Films with (110) faces and their minimum direct gap and ionisation energy

The following table gives calculated values for the minimum direct gap and ionisation energy of 11 films with (110) faces. All values come from HSE06@PBE calculations performed in GPAW 26.7.0. The crystal structures used in these calculations had previously been relaxed with PBEsol.

```
crystal     crystal structure             film  minimum direct gap (eV)  ionisation energy (eV)
NaF(110)            rock salt            9.8 Å                      7.0                     8.1
KF(110)             rock salt            3.8 Å                      6.8                     7.6
AlN(110)          zinc blende            7.7 Å                      4.0                     6.4
BAs(110)          zinc blende            6.7 Å                      2.4                     5.6
GeSe2(110)              I-42d           12.2 Å                      2.4                     6.7
Si(110)               diamond  5.8 Å, H-capped                      2.2                     5.2
AlAs(110)         zinc blende           14.1 Å                      2.1                     5.7
SrSe(110)           rock salt            6.6 Å                      2.0                     4.4
SnS(110)                 Pnma            7.5 Å                      1.6                     5.5
GaSb(110)         zinc blende            8.6 Å                      1.6                     4.8
BC2N(110)              P222_1           10.2 Å                      1.2                     6.0
```

As a rule, those crystals whose ionisation energy is higher also have a minimum direct gap that is larger. Not every crystal fits. BC2N(110) has a higher ionisation energy than Si(110) (6.0 eV against 5.2 eV), but a smaller minimum direct gap (1.2 eV against 2.2 eV). The minimum direct gap ranges from 1.2 eV for BC2N(110) to 7.0 eV for NaF(110).